Here we give the band gap and surface energy for 14 films with (11-20) faces. These are calculated values, obtained with PBE in VASP.

| crystal | crystal structure | film | band gap (eV) | surface energy (J/m²) |
|---|---|---|---|---|
| Li2ClF(11-20) | P3m1 | 7.1 Å | 5.6 | 0.03 |
| Cd2Hg2SeS3(11-20) | P3m1 | 4.3 Å | 1.8 | 0.15 |
| Zn3CdSe2S2(11-20) | P3m1 | 4.0 Å | 2.5 | 0.19 |
| NaBiTeSe(11-20) | R3m | 8.7 Å | 1.4 | 0.29 |
| GaAlAs2(11-20) | P3m1 | 8.1 Å | 1.6 | 0.55 |
| AlGa2As3(11-20) | P3m1 | 10.2 Å | 0.8 | 0.61 |
| Si2GeSnC2(11-20) | P3m1 | 3.5 Å | 0.6 | 0.62 |
| Si2Ge3Pb(11-20) | P3m1 | 4.1 Å | 0.0 | 0.65 |
| PtTe2(11-20) | CdI2 type | 8.1 Å | 0.0 | 0.68 |
| Ag3Au(11-20) | R-3m | 8.8 Å | 0.0 | 0.86 |
| ZnAl(11-20) | R-3m | 4.3 Å | 0.0 | 0.88 |
| ScInCu2O4(11-20) | P-3m1 | 5.0 Å | 0.5 | 0.93 |
| Al2InN3(11-20) | P3m1 | 9.8 Å | 1.1 | 1.46 |
| Zr2CN(11-20) | R-3m | 8.2 Å | 0.0 | 2.90 |

Sorting the table by band gap shows the surface energy mostly decreasing as the band gap increases. The rule does not hold for every pair. Although Al2InN3(11-20) has the larger band gap (1.1 eV, compared with 0.0 eV for Si2Ge3Pb(11-20)), its surface energy of 1.46 J/m² is higher than the 0.65 J/m² of Si2Ge3Pb(11-20). Likewise, ScInCu2O4(11-20) has a larger band gap than PtTe2(11-20) (0.5 eV and 0.0 eV), and yet the surface energy is higher for ScInCu2O4(11-20), with 0.93 J/m² as opposed to 0.68 J/m² for PtTe2(11-20). For the other crystals the mean surface energy is 0.92 J/m², whereas the 3 crystals that contain selenium average 0.21 J/m². At the two ends of the surface energy range stand Zr2CN(11-20), at the top with 2.90 J/m², and Li2ClF(11-20), at the bottom with 0.03 J/m².